For 11 crystals of three elements, the density and mean nearest-neighbour distance were calculated with r2SCAN in GPAW 26.7.0. The results follow.

\begin{tabular}{lrr}
\hline
crystal & density (g/cm³) & mean nearest-neighbour distance (Å) \\
\hline
Ba2BeN2 (I4/mmm) & 5.00 & 2.0150 \\
YRh3C (Pm-3m) & 9.42 & 2.2542 \\
TiNbSi4 (Pmma) & 4.80 & 2.5052 \\
ZrVSi4 (F222) & 4.80 & 2.5561 \\
KGaSe2 (I-42d) & 3.85 & 2.6280 \\
TiNbMo2 (Imm2) & 8.46 & 2.7104 \\
LiZnAg2 (P4/mmm) & 7.78 & 2.7126 \\
BaGa3Au2 (P-3m1) & 9.10 & 2.7864 \\
K5LiSe3 (P-62m) & 2.30 & 2.9335 \\
Cs3ZnBr5 (I4/mcm) & 4.02 & 2.9643 \\
NaHg2Bi (Heusler) & 9.91 & 3.2538 \\
\hline
\end{tabular}

The data give no clear trend of density with mean nearest-neighbour distance. The density ranges from 2.30 g/cm³ for K5LiSe3 to 9.91 g/cm³ for NaHg2Bi.